### Calculated density of states near the Fermi level and volume per atom of crystals of two elements

The 7 crystals of two elements in the following table are characterised by their density of states near the Fermi level and volume per atom, each value being the result of a calculation with PBEsol in GPAW 26.7.0.

| crystal | DOS within 0.2 eV of the Fermi level (states/eV per atom) | volume per atom (Å³) |
|---|---|---|
| AlMo (P3m1) | 0.9 | 15.4 |
| In2Cu (Amm2) | 0.4 | 21.3 |
| Al2Mo (I4/mmm) | 0.9 | 15.1 |
| CoCu (Pmm2) | 1.1 | 10.9 |
| AlCo2 (cubic Laves) | 1.3 | 11.8 |
| Au3Ge (Fm-3m) | 0.2 | 17.5 |
| RhTe (wurtzite) | 0.6 | 22.6 |

The volume per atom broadly moves against the density of states near the Fermi level, so that crystals whose density of states near the Fermi level is higher tend to have a volume per atom that is smaller. The tendency does not hold everywhere. Compared with Au3Ge, RhTe has the higher density of states near the Fermi level (0.6 states/eV per atom against 0.2 states/eV per atom) but a volume per atom that is larger, 22.6 Å³ against 17.5 Å³. Among these crystals the density of states near the Fermi level is highest for AlCo2, at 1.3 states/eV per atom, and lowest for Au3Ge, at 0.2 states/eV per atom. Averaged over the 3 crystals that contain aluminium, the density of states near the Fermi level comes to 1.0 states/eV per atom, compared with 0.6 states/eV per atom for the remainder.